Band gap, mean nearest-neighbour distance, effective hole mass and formation energy across crystals that contain cadmium

The table lists 13 crystals that contain cadmium with their band gap, mean nearest-neighbour distance, effective hole mass and formation energy. I calculated all values with r2SCAN in VASP. I cannot tell from these calculations whether all the crystals listed can be made. Some of them exist only on paper.

```
crystal       structure  band gap (eV)  mean nearest-neighbour distance (Å)  hole mass (mₑ)  formation energy (eV/atom)
Cd6HgTe6Se           Cm            0.8                                 2.79            0.17                      -0.531
ZnCdTe2             R3m            1.2                                 2.70            0.23                      -0.544
ZnCd2HgSe2S2       Aem2            0.8                                 2.49            0.23                      -0.649
MgCdSi2As4          I-4            1.6                                 2.43            0.25                      -0.316
MgCd4HgSe3S3         Cm            1.2                                 2.55            0.34                      -0.800
Zn3Cd5Se4S4          Cm            1.2                                 2.49            0.34                      -0.783
Cd5HgS6            P3m1            1.0                                 2.55            0.37                      -0.696
CdS            wurtzite            1.6                                 2.55            0.40                      -0.798
Mg4CdTe5            R3m            2.2                                 2.80            0.43                      -0.958
MgZn2CdS4         I-42m            2.6                                 2.38            0.49                      -1.088
MgZn3Cd2O6           P1            1.0                                 2.00            0.60                      -1.680
Tl2CdSe2O6         R-3m            3.5                                 1.98            1.32                      -1.044
Mg4ZnCdO6         P-3m1            2.8                                 2.13            1.33                      -2.463
```

The largest effective hole mass in the table belongs to Mg4ZnCdO6, at 1.33 mₑ, and the smallest to Cd6HgTe6Se, at 0.17 mₑ. Crystals with a higher formation energy mostly have a smaller effective hole mass, though not in every case. Compare MgCdSi2As4 with ZnCdTe2: MgCdSi2As4 has the higher formation energy (-0.316 eV/atom versus -0.544 eV/atom), but an effective hole mass (0.25 mₑ) that is larger than that of ZnCdTe2 (0.23 mₑ). The crystals that contain oxygen, 3 in number, average 1.08 mₑ in effective hole mass, while the rest average 0.33 mₑ.